**Computed data for crystals of space group P31m that contain tellurium: band gap, effective electron mass and lattice parameter a**

All values in the table were calculated with r2SCAN in the unnamed code and give the band gap, effective electron mass and lattice parameter a of 8 crystals of space group P31m that contain tellurium.

```
crystal      band gap (eV)  electron mass (mₑ)  a (Å)
Li2Al3AgTe6            0.7               0.317  7.050
LiAl3Ag2Te6            0.5               0.270  7.053
Be5CdTe6               2.4               0.734  7.086
MgZn5Te3S3             0.7               0.176  7.101
Zn5CdTe6               1.6               0.115  7.559
Cd6Te3SeS2             0.5               0.108  7.663
Mg3Zn2CdTe6            1.8               0.144  7.778
Mg3ZnCd2Te6            1.9               0.144  7.880
```

- Mg3ZnCd2Te6 has the largest lattice parameter a in the table (7.880 Å), and Li2Al3AgTe6 has the smallest lattice parameter a (7.050 Å).
- Where the lattice parameter a is larger, the effective electron mass is mostly smaller.
- Compared with Cd6Te3SeS2, Mg3ZnCd2Te6 has the larger lattice parameter a (7.880 Å against 7.663 Å), yet its effective electron mass is larger, at 0.144 mₑ against 0.108 mₑ.
- Be5CdTe6 and MgZn5Te3S3 have nearly the same lattice parameter a (7.086 Å and 7.101 Å) but clearly different values of effective electron mass (0.734 mₑ and 0.176 mₑ).
- For the 5 crystals that contain cadmium, the mean lattice parameter a is 7.593 Å, compared with 7.068 Å for the rest.